The following table holds density of states near the Fermi level, Fermi velocity, maximum zone-centre phonon frequency without LO shift and lattice parameter a of 11 crystals of the CsCl type, as computed with AM05 in VASP.

```
crystal	DOS within 0.2 eV of the Fermi level (states/eV per atom)	mean Fermi velocity (×10⁵ m/s)	max. phonon at Γ, no LO shift (cm⁻¹)	a (Å)
AlCo	0.42	3.241	346.14	2.82
AlRu	0.77	5.708	328.96	2.97
TiFe	0.31	4.554	254.92	2.91
MgCu	0.30	11.641	244.33	3.12
ZnCu	0.24	13.516	212.01	2.91
MgAg	0.29	12.839	210.80	3.29
ScAg	0.87	4.279	168.52	3.39
ZnAg	0.24	14.663	163.63	3.12
YZn	1.16	2.895	149.57	3.53
YAu	0.61	5.992	104.69	3.55
BaHg	0.69	6.731	72.48	4.11
```

We see a general tendency for a larger lattice parameter a to go with a lower maximum zone-centre phonon frequency without LO shift. AlRu and ZnCu do not fit the tendency. With the larger lattice parameter a (2.97 Å against 2.91 Å), AlRu still has the higher maximum zone-centre phonon frequency without LO shift (328.96 cm⁻¹ against 212.01 cm⁻¹). AlCo has the highest maximum zone-centre phonon frequency without LO shift in the table, at 346.14 cm⁻¹, and BaHg the lowest, at 72.48 cm⁻¹.